# Boron-doped crystals: distance to the site's neighbours, substitution energy and change in volume per atom

We calculated the distance to the site's neighbours, substitution energy and change in volume per atom of 7 boron-doped crystals. The method was r2SCAN, and the program was the unnamed code.

```
crystal,crystal structure,defect,mean distance to neighbours (Å),substitution energy (eV),change in volume (%)
TiTa3C4,Pm-3m,"B-doped, cell of 32 atoms",2.22,0.2,0.57
Nb6AlSiC4,P-6m2,"B-doped, cell of 48 atoms",2.25,0.0,0.31
Si,diamond,"B-doped, cell of 54 atoms",2.09,0.9,-1.62
Zr2Ta5C7,R-3m,"B-doped, cell of 42 atoms",2.25,0.0,0.38
Ti8C5,R-3m,"B-doped, cell of 26 atoms",2.21,1.3,1.28
GaN,zinc blende,"B-doped, cell of 32 atoms",1.65,0.4,-3.65
InP,zinc blende,"B-doped, cell of 32 atoms",2.07,1.5,-4.50
```

The 4 crystals that contain carbon have a mean substitution energy of 0.4 eV. For the others, the mean is 0.9 eV. In this table, the distance to the site's neighbours mostly falls as the substitution energy rises. A few crystals may depart from this. An example against the trend is B-doped Ti8C5. Its substitution energy of 1.3 eV exceeds the 0.4 eV of B-doped GaN. Its distance to the site's neighbours of 2.21 Å is nonetheless larger than that of B-doped GaN, which is 1.65 Å. The defects considered here carry no charge. Atoms removed or added are exchanged with the pure elements.